## Values of surface energy, band gap and electron affinity for films that contain oxygen

Below are 20 films that contain oxygen with their surface energy, band gap and electron affinity. The values come from calculations with r2SCAN, run in the unnamed plane-wave code.

```
crystal,crystal structure,film,surface energy (J/m²),band gap (eV),electron affinity (eV)
CaO2(010),C2/c,8.9 Å,1.5,2.59,1.1
Cs2O(11-20),R-3m,10.3 Å,0.2,1.11,1.1
Mg5Zn2O7(100),C2/m,9.4 Å,1.4,2.61,2.2
RbBrO3(11-20),R3m,9.2 Å,0.2,4.71,2.2
Al2O3(11-20),R3m,9.0 Å,1.7,4.13,2.8
HfO2(010),Pnma,8.2 Å,1.5,4.37,3.0
ZrTiO4(100),Pmn2_1,5.8 Å,0.4,4.59,3.2
GaInO3(0001),R-3,4.7 Å,1.4,1.77,3.6
ScVO4(101),I4_1/a,13.2 Å,0.9,2.89,3.9
ScInO3(11-20),R-3,10.7 Å,1.6,2.81,4.0
InCuO2(11-20),R-3m,8.4 Å,1.1,0.46,4.0
NbGaO4(010),Cmmm,6.7 Å,0.3,3.38,4.2
ZnMoO4(110),P2/c,3.6 Å,0.7,3.62,4.2
MgCd2O3(11-20),P3m1,7.0 Å,1.0,1.46,4.3
Mg2SnO4(100),Pbam,5.2 Å,1.7,2.58,4.3
CdSO4(100),Pmn2_1,13.0 Å,0.5,3.62,4.3
LuGaO3(001),C2/m,17.9 Å,1.8,2.27,4.3
ZnGeO3(100),Pnma,7.6 Å,1.2,2.06,4.8
SnSiO4(010),Cmmm,9.6 Å,1.5,2.03,5.2
GeO2(10-11),P3_121,3.4 Å,1.2,1.36,5.9
```

Knowing the electron affinity of a crystal here says little about its surface energy.